Tantalum vacancies: density of states near the Fermi level, maximum shift of a host atom and defect formation energy

The density of states near the Fermi level, maximum shift of a host atom and defect formation energy given here for 9 tantalum vacancies come from r2SCAN+D3(BJ) calculations in the unnamed code.

```
crystal	crystal structure	defect	DOS within 0.4 eV of the Fermi level (states/eV per atom)	max. shift of a host atom (Å)	defect formation energy (eV)
Ta2PdSe3S3	Cm	Ta vacancy (next to 4 S and 3 Se), cell of 26 atoms	0.2	1.5	6.371
Ta2WMoS8	Cm	Ta vacancy (site 1 of 2), cell of 23 atoms	0.4	0.7	6.349
Ta2CN	P3m1	Ta vacancy (next to 3 C and 1 N), cell of 35 atoms	0.4	0.6	3.366
TaMoSeS3	P3m1	Ta vacancy, cell of 23 atoms	0.2	0.5	4.278
Ta2Sn3Se10	C2/m	Ta vacancy, cell of 29 atoms	0.3	0.4	3.903
Zr2TaGe2	P4/mbm	Ta vacancy, cell of 39 atoms	0.5	0.1	2.615
TaSn2Se4S2	P3m1	Ta vacancy, cell of 35 atoms	0.2	0.1	3.032
ZrTa5C6	P-3m1	Ta vacancy (site 1 of 3), cell of 47 atoms	0.2	0.1	5.690
TiTaAl2	P4/mmm	Ta vacancy, cell of 31 atoms	0.6	0.0	1.693
```

Where the defect formation energy is higher, the maximum shift of a host atom is mostly larger as well. The tendency fails for the Ta vacancy in ZrTa5C6 compared with the Ta vacancy in Ta2CN: defect formation energy 5.690 eV against 3.366 eV, yet maximum shift of a host atom 0.1 Å against 0.6 Å, so its maximum shift of a host atom is smaller despite its higher defect formation energy.

The energies given are for neutral defects, taking the pure elements as the source and sink of exchanged atoms.